Here we look at 6 point defects in crystals that contain sulfur. For each one the table gives density of states near the Fermi level and maximum shift of a host atom, calculated with PBE using CP2K 2026.2.

\begin{tabular}{lrrrr}
\hline
crystal & crystal structure & defect & DOS within 0.4 eV of the Fermi level (states/eV per atom) & max. shift of a host atom (Å) \\
\hline
LiBTeS & Pmm2 & B vacancy, cell of 31 atoms & 0.138 & 0.30 \\
Li2Mg3As2S & P4/mmm & Mg vacancy (6-fold site), cell of 31 atoms & 0.312 & 0.31 \\
NbWS4 & – & S vacancy (next to 2 Nb and 1 W), sheet, cell of 35 atoms & 0.390 & 0.34 \\
NbRe3Te4S4 & R3m & S-on-Re antisite, cell of 24 atoms & 0.413 & 0.28 \\
YS & rock salt & S vacancy, cell of 31 atoms & 0.475 & 0.02 \\
NbS2 & – & S vacancy, sheet, cell of 35 atoms & 0.530 & 0.60 \\
\hline
\end{tabular}

We find no clear trend connecting maximum shift of a host atom and density of states near the Fermi level for these crystals. For the density of states near the Fermi level, a mean of 0.444 states/eV per atom holds for the 3 crystals that contain niobium, and a mean of 0.308 states/eV per atom for the others. Of all the crystals here, the S vacancy in NbS2 has the highest density of states near the Fermi level, with 0.530 states/eV per atom. The lowest density of states near the Fermi level is found for the B vacancy in LiBTeS, with 0.138 states/eV per atom.